Effective hole mass, formation energy, density and minimum direct gap of crystals that contain titanium, calculated values

For 20 crystals that contain titanium, the effective hole mass, formation energy, density and minimum direct gap were computed with r2SCAN in VASP 6.6.1. The table shows them.

| crystal | structure | hole mass (mₑ) | formation energy (eV/atom) | density (g/cm³) | minimum direct gap (eV) |
|---|---|---|---|---|---|
| HfTiSn2O6 | Fm-3m | 0.4 | -2.5160 | 7.21 | 2.16 |
| TiMnAlPt | F-43m | 0.5 | -0.7231 | 9.91 | 0.68 |
| HfTiPt2S8 | C2/m | 0.6 | -0.9740 | 5.88 | 0.89 |
| TiGeO3 | Amm2 | 0.7 | -2.3720 | 4.60 | 2.51 |
| Zr2TiO6 | P-3m1 | 0.7 | -3.5105 | 5.77 | 2.47 |
| Mg4HfTiS8 | P222_1 | 0.8 | -1.6427 | 3.31 | 1.40 |
| TiPdGe | half-Heusler | 0.8 | -0.6819 | 7.26 | 1.60 |
| TiGeSn2Se4S4 | C2 | 0.9 | -0.5746 | 3.88 | 1.34 |
| LaTiAlPbO6 | P4_2/mmc | 0.9 | -3.0931 | 7.44 | 2.62 |
| TiInAu | half-Heusler | 0.9 | -0.3902 | 9.58 | 0.95 |
| TiSn3S8 | R-3m | 1.0 | -0.7009 | 4.00 | 0.92 |
| Mg4TiSnO8 | F-43m | 1.1 | -2.8668 | 4.28 | 3.72 |
| La2MgTiO6 | R-3 | 1.1 | -3.6251 | 6.11 | 3.78 |
| Ca3HfTi2O9 | P-3m1 | 1.3 | -3.4762 | 4.89 | 2.97 |
| TiCd2SiO6 | Fm-3m | 1.4 | -2.2913 | 6.46 | 1.20 |
| BaCaTi2O6 | P4mm | 1.4 | -3.4371 | 5.03 | 2.72 |
| TiSi2GeO8 | P-1 | 1.5 | -2.7122 | 4.78 | 2.21 |
| HfTi2SiO8 | Pm | 1.8 | -3.2965 | 5.80 | 2.16 |
| HfTiO4 | P-42_1m | 2.2 | -3.6083 | 7.04 | 2.84 |
| BaTiO3 | I4/m | 2.2 | -3.2900 | 5.07 | 2.99 |

The formation energy and the minimum direct gap mostly run opposite: where the formation energy is higher, the minimum direct gap tends to be smaller. Compare Mg4TiSnO8 with Zr2TiO6: formation energy -2.8668 eV/atom against -3.5105 eV/atom, minimum direct gap 3.72 eV against 2.47 eV. The formation energy of Mg4TiSnO8 is higher, and still its minimum direct gap is larger.